## Results: maximum zone-centre phonon frequency without LO shift and minimum optical phonon frequency for crystals of space group C2/m

The table below lists the maximum zone-centre phonon frequency without LO shift and minimum optical phonon frequency of 13 crystals of space group C2/m, which I calculated with PET-OMat-S in UPET.

```
crystal     max. phonon at Γ, no LO shift (cm⁻¹)  min. optical phonon at Γ (cm⁻¹)
Ge4Sn3S7                                   235.6                            -96.0
ZrHfNb4N6                                  609.0                            -60.1
TaFePb2O6                                  741.2                            -34.0
HfTiMo2Si4                                 438.5                             37.8
NaFeS2O8                                  1218.1                             54.5
Sn6C5                                      466.8                             74.3
ZrHf2CrC4                                  693.5                             94.2
SrZrC4                                    1624.1                             96.9
NiRuSi4                                    399.0                             99.1
NiPtRu2                                    224.3                            110.8
CrW7                                       248.0                            110.8
W2MoSi6                                    430.8                            121.6
ZrTi7N8                                    616.0                            152.2
```

Set side by side, the maximum zone-centre phonon frequencies without LO shift and minimum optical phonon frequencies of these crystals show no clear pattern. The minimum optical phonon frequency ranges from -96.0 cm⁻¹ for Ge4Sn3S7 to 152.2 cm⁻¹ for ZrTi7N8. For ZrHfNb4N6 I get a maximum zone-centre phonon frequency without LO shift of 609.0 cm⁻¹ and for ZrTi7N8 one of 616.0 cm⁻¹, so nearly the same. Their minimum optical phonon frequencies, -60.1 cm⁻¹ and 152.2 cm⁻¹, are clearly apart. I list imaginary phonon frequencies as negative numbers here. Wherever one appears, the structure is not stable as it stands.